# Calculated effective hole mass, effective electron mass and band gap of crystals that contain iodine

Calculated values of effective hole mass, effective electron mass and band gap for 8 crystals that contain iodine follow. Method: PBE. Program: CP2K 2026.2. All calculations use structures relaxed earlier with PBEsol.

```
crystal      structure  hole mass (mₑ)  electron mass (mₑ)  band gap (eV)
K3IBr2          I4/mmm             1.2               0.368          4.069
Li6ICl5           Cmmm             1.0               0.431          5.581
Ag6ICl5           Cmmm             0.5               0.245          0.676
CsPbIBr2          Amm2             0.2               0.313          1.625
RbTlPb2I6       P4/mmm             0.1               0.153          1.241
NaTlPb2I6       P4/mmm             0.1               0.148          1.191
Cs2SnPbI6         P4/m             0.1               0.130          0.741
Cs2GePbIBr5       I4mm             0.1               0.156          0.816
```

The largest effective electron mass belongs to Li6ICl5 (0.431 mₑ), the smallest effective electron mass to Cs2SnPbI6 (0.130 mₑ). Crystals with a larger effective hole mass mostly have a larger effective electron mass. Against this, K3IBr2 has a larger effective hole mass than Li6ICl5 (1.2 mₑ against 1.0 mₑ) but a smaller effective electron mass (0.368 mₑ against 0.431 mₑ).

Band gaps calculated with PBE are usually smaller than measured ones.